**Crystals of three elements and their calculated density and volume per atom**

This table holds calculated values of the density and volume per atom for 12 crystals of three elements, obtained with r2SCAN in the unnamed code. Unlike the other values, the mean atomic mass follows from the formula and requires no calculation.

\begin{tabular}{lrrrr}
\hline
crystal & structure & mean atomic mass (u) & density (g/cm³) & volume per atom (Å³) \\
\hline
AgAu2Sn & P4/mmm & 155.1 & 13.32 & 19.34 \\
MnAuSb & I-4m2 & 124.6 & 9.40 & 22.00 \\
Ir5Si3Ge2 & P4/mmm & 119.1 & 14.37 & 13.76 \\
Hf4CN3 & Cmmm & 96.0 & 13.48 & 11.82 \\
TiReSi & P-62m & 87.4 & 10.17 & 14.27 \\
AlIn3As4 & P3m1 & 83.9 & 5.16 & 27.02 \\
ScZnPd & Cmcm & 72.3 & 7.04 & 17.05 \\
Nb5Al2C3 & R-3m & 55.5 & 6.63 & 13.89 \\
TiNbSi2 & Immm & 49.2 & 5.40 & 15.14 \\
ScNbC2 & R-3m & 40.5 & 5.71 & 11.77 \\
HfSi3C4 & P3m1 & 38.8 & 5.54 & 11.65 \\
Li2PdS2 & Immm & 36.9 & 3.35 & 18.31 \\
\hline
\end{tabular}

In most cases, a crystal with a higher mean atomic mass also has a higher density. AlIn3As4 and ScNbC2 go against this tendency: AlIn3As4 has the higher mean atomic mass (83.9 u against 40.5 u), yet its density is lower (5.16 g/cm³ against 5.71 g/cm³). Although the atoms of AlIn3As4 are heavier than those of ScNbC2, AlIn3As4 has the lower density. The volume per atom explains this: 27.02 Å³ for AlIn3As4 against 11.77 Å³ for ScNbC2. The density is highest for Ir5Si3Ge2, at 14.37 g/cm³, and lowest for Li2PdS2, at 3.35 g/cm³.